Calculations with SCAN in VASP 6.6.1 supply the band gaps of 7 crystals of space group Amm2, which the following table sets side by side. We take the structures as relaxed with LDA and do not relax them again. Unlike the other columns, the mean atomic mass needs no calculation beyond the formula itself.

```
crystal    band gap (eV)  mean atomic mass (u)
YAgS2O8             3.21                    32
YCuS2O8             2.40                    29
YAuS2O8             1.84                    40
VSbO5               0.62                    36
SrTaNb2O6           0.00                    55
TiInNi              0.00                    74
ZrTiSi4             0.00                    42
```

Down the group, the band gap changes direction along the way: YCuS2O8 2.40 eV, YAgS2O8 3.21 eV, YAuS2O8 1.84 eV. The table shows an opposing tendency: a larger band gap usually goes with a lower mean atomic mass. Compare YAgS2O8 with YCuS2O8. The band gap is larger for YAgS2O8, 3.21 eV against 2.40 eV, and still the mean atomic mass of YAgS2O8 is higher: 32 u against 29 u. On average, the band gap comes to 2.48 eV for the 3 crystals that contain sulfur and to 0.15 eV for the rest.